## Calculated surface energy and mean nearest-neighbour distance of films that contain iridium

This table holds 7 films that contain iridium. The surface energy and mean nearest-neighbour distance shown for each were calculated with PBEsol in VASP.

| crystal | crystal structure | film | surface energy (J/m²) | mean nearest-neighbour distance (Å) |
|---|---|---|---|---|
| IrBi2(010) | P2_1/c | 6.8 Å | 0.892 | 2.6663 |
| IrSbTe(100) | Pca2_1 | 16.0 Å | 1.190 | 2.6011 |
| LaIrSi3(100) | I4mm | 6.4 Å | 1.440 | 2.5133 |
| TiIrSi(010) | Pnma | 7.7 Å | 2.815 | 2.3973 |
| CoIrSi2(001) | P2_1 | 13.7 Å | 1.823 | 2.3453 |
| NiIrSi2(100) | Pmn2_1 | 6.9 Å | 2.304 | 2.2904 |
| ZnIr2B2(101) | I4/mmm | 8.6 Å | 2.538 | 2.1810 |

- In most cases, the crystals whose surface energy is higher are those whose mean nearest-neighbour distance is smaller.
- Not every pair fits. The mean nearest-neighbour distance of TiIrSi(010) is larger than that of NiIrSi2(100) (2.3973 Å against 2.2904 Å), although the surface energy of TiIrSi(010) is higher (2.815 J/m² against 2.304 J/m²).
- Of all entries, TiIrSi(010) has the highest surface energy, at 2.815 J/m², and IrBi2(010) the lowest, at 0.892 J/m².